### Calculated change in volume per atom, maximum gap near the Fermi level and distance to the site's neighbours for hafnium-doped crystals that contain oxygen

The following 16 hafnium-doped crystals that contain oxygen were calculated with PBEsol in the unnamed plane-wave code. The table gives their change in volume per atom, maximum gap near the Fermi level and distance to the site's neighbours.

\begin{tabular}{lrrrrr}
\hline
crystal & crystal structure & defect & change in volume (\%) & max. gap near the Fermi level (eV) & mean distance to neighbours (Å) \\
\hline
Sr3V2O8 & R-3m & Hf-doped, cell of 26 atoms & 3.808 & 3.26 & 1.913 \\
Na3VO4 & I-42m & Hf-doped, +2.4\% biaxial strain in the (001) plane, cell of 32 atoms & 2.844 & 3.77 & 1.945 \\
LaNbO4 & I4\_1/a & Hf-doped, cell of 48 atoms & -0.041 & 4.01 & 1.979 \\
TiO2 & I4/m & Hf-doped, cell of 36 atoms & 1.908 & 1.70 & 1.981 \\
LiLaTi2O6 & Pmm2 & Hf-doped, cell of 40 atoms & 2.150 & 2.22 & 2.043 \\
Ba2TaAlO6 & Fm-3m & Hf-doped, cell of 40 atoms & 3.233 & 3.25 & 2.043 \\
ZrTiO4 & P2/c & Hf-doped, cell of 36 atoms & -0.163 & 2.83 & 2.065 \\
Li2TaNbO6 & R3 & Hf-doped, cell of 40 atoms & 1.036 & 3.44 & 2.067 \\
BaSrZrTiO6 & P4\_2/m & Hf-doped, cell of 40 atoms & -0.169 & 2.49 & 2.072 \\
Ba2LaTaO6 & R-3 & Hf-doped, cell of 40 atoms & 0.614 & 3.62 & 2.073 \\
BaZrO3 & cubic perovskite & Hf-doped, cell of 40 atoms & -0.201 & 3.21 & 2.082 \\
ZnWO4 & P2/c & Hf-doped, cell of 24 atoms & 1.011 & 3.01 & 2.086 \\
LuTa2InO8 & P2 & Hf-doped, cell of 48 atoms & -0.238 & 3.52 & 2.102 \\
K3TaO8 & I-42m & Hf-doped, cell of 48 atoms & 0.910 & 3.15 & 2.109 \\
ZrSiO4 & I4\_1/amd & Hf-doped, cell of 48 atoms & -0.151 & 4.71 & 2.187 \\
LaN3O6 & R3m & Hf-doped, cell of 50 atoms & -5.538 & 2.01 & 2.287 \\
\hline
\end{tabular}

Ranked by distance to the site's neighbours, the crystals largely fall in the reverse order in change in volume per atom, but the match is not exact. Compare Hf-doped ZnWO4 and Hf-doped ZrTiO4: the distance to the site's neighbours is 2.086 Å for Hf-doped ZnWO4 and 2.065 Å for Hf-doped ZrTiO4, so Hf-doped ZnWO4 has the larger distance to the site's neighbours. Its change in volume per atom is nevertheless larger, at 1.011 % against -0.163 %.

Likewise, Hf-doped K3TaO8 has a larger distance to the site's neighbours than Hf-doped BaSrZrTiO6 (2.109 Å and 2.072 Å), while its change in volume per atom of 0.910 % is larger than the -0.169 % found for Hf-doped BaSrZrTiO6. At 2.287 Å, the distance to the site's neighbours of Hf-doped LaN3O6 is the largest in the set. The distance to the site's neighbours of Hf-doped Sr3V2O8, 1.913 Å, is the smallest.